## Point defects in crystals that contain carbon: calculated maximum shift of a host atom and density of states near the Fermi level

This memo covers 9 point defects in crystals that contain carbon. For each one the table gives the maximum shift of a host atom and density of states near the Fermi level, calculated with r2SCAN in VASP.

| crystal | crystal structure | defect | max. shift of a host atom (Å) | DOS within 0.4 eV of the Fermi level (states/eV per atom) |
|---|---|---|---|---|
| Zr3HfCN3 | R3m | Hf-on-Zr antisite (site 3 of 3), cell of 32 atoms | 0.03 | 0.26 |
| HfTiCN | P4/mmm | C vacancy, cell of 31 atoms | 0.13 | 0.28 |
| HfTi3C2N2 | P4/mmm | Hf-on-Ti antisite (next to 4 C and 2 N), cell of 32 atoms | 0.04 | 0.29 |
| TaC | rock salt | O interstitial, cell of 33 atoms | 0.37 | 0.28 |
| WMoSiC | P3m1 | C vacancy, cell of 35 atoms | 0.10 | 0.47 |
| Si5C3 | Cm | Si vacancy (next to 4 C), cell of 31 atoms | 0.88 | 0.09 |
| Ta2NbC3 | P-6m2 | Ta vacancy (site 1 of 3), cell of 35 atoms | 0.12 | 0.30 |
| Ti8C5 | R-3m | Ti vacancy (4-fold site), cell of 25 atoms | 0.11 | 0.56 |
| Zr2TaC3 | P-3m1 | Zr-on-Ta antisite, cell of 24 atoms | 0.05 | 0.20 |

I see no clear relation between maximum shift of a host atom and density of states near the Fermi level in this table. The density of states near the Fermi level ranges from 0.09 states/eV per atom for the Si vacancy in Si5C3 to 0.56 states/eV per atom for the Ti vacancy in Ti8C5.